I calculated the density of states near the Fermi level and defect formation energy of 6 hydrogen interstitials in crystals that contain sulfur with rev-vdW-DF2 in VASP, and the results are in the table below.

```
crystal    crystal structure                            defect  DOS within 0.4 eV of the Fermi level (states/eV per atom)  defect formation energy (eV)
Ta2PdS6                 C2/m  H interstitial, cell of 28 atoms                                                      0.170                           0.2
NbWMo2S8                Pmm2  H interstitial, cell of 25 atoms                                                      0.204                          −0.2
TaMoS4                 P-6m2  H interstitial, cell of 25 atoms                                                      0.247                          −0.4
Pt2Se3S                 P3m1  H interstitial, cell of 25 atoms                                                      0.266                           0.7
PtSnSe3S                P3m1  H interstitial, cell of 25 atoms                                                      0.272                           0.4
ZrHfTe2S2                 Pm  H interstitial, cell of 25 atoms                                                      0.315                           0.9
```

The lowest density of states near the Fermi level belongs to the H interstitial in Ta2PdS6, at 0.170 states/eV per atom. The highest belongs to the H interstitial in ZrHfTe2S2, at 0.315 states/eV per atom. As a rule, a higher defect formation energy goes with a higher density of states near the Fermi level in this table, with some exceptions. The H interstitial in Ta2PdS6 and the H interstitial in TaMoS4 go against this. The defect formation energy of the H interstitial in Ta2PdS6 is higher (0.2 eV against −0.4 eV), but its density of states near the Fermi level is lower than that of the H interstitial in TaMoS4 (0.170 states/eV per atom against 0.247 states/eV per atom).

The defects are neutral, and their energies are for atoms exchanged with the pure elements.